## Young's modulus, elastic constant C44 and minimum direct gap calculated for crystals that contain oxygen

Listed below are 10 crystals that contain oxygen together with their Young's modulus, elastic constant C44 and minimum direct gap. Each value comes from a calculation with N12 in VASP.

| crystal | structure | Young's modulus (GPa) | C44 (GPa) | minimum direct gap (eV) |
|---|---|---|---|---|
| LuAuO2 | P6_3/mmc | 95.1 | 12.2 | 2.8 |
| SrO | rock salt | 146.5 | 56.7 | 3.5 |
| BaO | rock salt | 95.6 | 36.9 | 2.2 |
| Mg2ZnCdO4 | R-3m | 204.4 | 66.7 | 2.0 |
| MgSiO3 | R3c | 382.9 | 144.0 | 6.1 |
| MgTiO3 | R3c | 214.4 | 69.2 | 3.6 |
| BaSiO3 | cubic perovskite | 333.4 | 224.8 | 2.1 |
| BeO | rock salt | 456.5 | 323.0 | 9.1 |
| BaTiO3 | cubic perovskite | 283.6 | 126.5 | 1.9 |
| K2O | rutile | 20.8 | 11.2 | 0.7 |

Of the crystals in the table, BeO has the highest Young's modulus, at 456.5 GPa, and K2O has the lowest, at 20.8 GPa. The Young's modulus and the elastic constant C44 mostly move in the same direction. A crystal with a higher Young's modulus usually also has a higher elastic constant C44. Compare MgSiO3 and BaSiO3: the Young's modulus is higher for MgSiO3 (382.9 GPa as opposed to 333.4 GPa), yet the elastic constant C44 of MgSiO3 is lower, at 144.0 GPa against 224.8 GPa.